This table gives calculated values of the density of states near the Fermi level, degree of spin polarisation near the Fermi level and net spin moment per atom for 10 crystals of space group Cmmm. The calculations used r2SCAN as implemented in VASP. The crystal structures had been relaxed with PBEsol before these calculations. Mean atomic masses are given for reference. They follow from the chemical formulas and are not results of the calculations.

```json
[
  {"crystal": "MnNi2Pd2Pt3", "DOS within 0.2 eV of the Fermi level (states/eV per atom)": 1.12, "degree of spin polarisation (%)": 34.40, "mean atomic mass (u)": 121.30, "net moment per atom (μB)": 0.800},
  {"crystal": "Fe7Ni", "DOS within 0.2 eV of the Fermi level (states/eV per atom)": 0.72, "degree of spin polarisation (%)": 60.50, "mean atomic mass (u)": 56.20, "net moment per atom (μB)": 2.340},
  {"crystal": "Fe2Ni2PdPt3", "DOS within 0.2 eV of the Fermi level (states/eV per atom)": 0.60, "degree of spin polarisation (%)": 57.05, "mean atomic mass (u)": 115.09, "net moment per atom (μB)": 1.261},
  {"crystal": "BaCo3O4", "DOS within 0.2 eV of the Fermi level (states/eV per atom)": 0.59, "degree of spin polarisation (%)": 70.90, "mean atomic mass (u)": 47.27, "net moment per atom (μB)": 0.567},
  {"crystal": "VGaSe4", "DOS within 0.2 eV of the Fermi level (states/eV per atom)": 0.56, "degree of spin polarisation (%)": 50.13, "mean atomic mass (u)": 72.76, "net moment per atom (μB)": 0.069},
  {"crystal": "LaGdRu4Si4", "DOS within 0.2 eV of the Fermi level (states/eV per atom)": 0.47, "degree of spin polarisation (%)": 2.45, "mean atomic mass (u)": 81.28, "net moment per atom (μB)": 0.718},
  {"crystal": "Fe3Co4Pt", "DOS within 0.2 eV of the Fermi level (states/eV per atom)": 0.47, "degree of spin polarisation (%)": 48.89, "mean atomic mass (u)": 74.79, "net moment per atom (μB)": 2.033},
  {"crystal": "Mn2AlB2", "DOS within 0.2 eV of the Fermi level (states/eV per atom)": 0.33, "degree of spin polarisation (%)": 54.66, "mean atomic mass (u)": 31.70, "net moment per atom (μB)": 0.181},
  {"crystal": "VSnS4", "DOS within 0.2 eV of the Fermi level (states/eV per atom)": 0.28, "degree of spin polarisation (%)": 69.58, "mean atomic mass (u)": 49.65, "net moment per atom (μB)": 0.178},
  {"crystal": "MnCrO4", "DOS within 0.2 eV of the Fermi level (states/eV per atom)": 0.20, "degree of spin polarisation (%)": 99.01, "mean atomic mass (u)": 28.49, "net moment per atom (μB)": 0.167}
]
```

There is a tendency for the mean atomic mass to be lower where the degree of spin polarisation near the Fermi level is higher. The trend does not hold everywhere. Compared with Mn2AlB2, Fe7Ni has a higher degree of spin polarisation near the Fermi level (60.50 % against 54.66 %), but its mean atomic mass is higher (56.20 u against 31.70 u). The degree of spin polarisation near the Fermi level ranges from 2.45 % for LaGdRu4Si4 to 99.01 % for MnCrO4.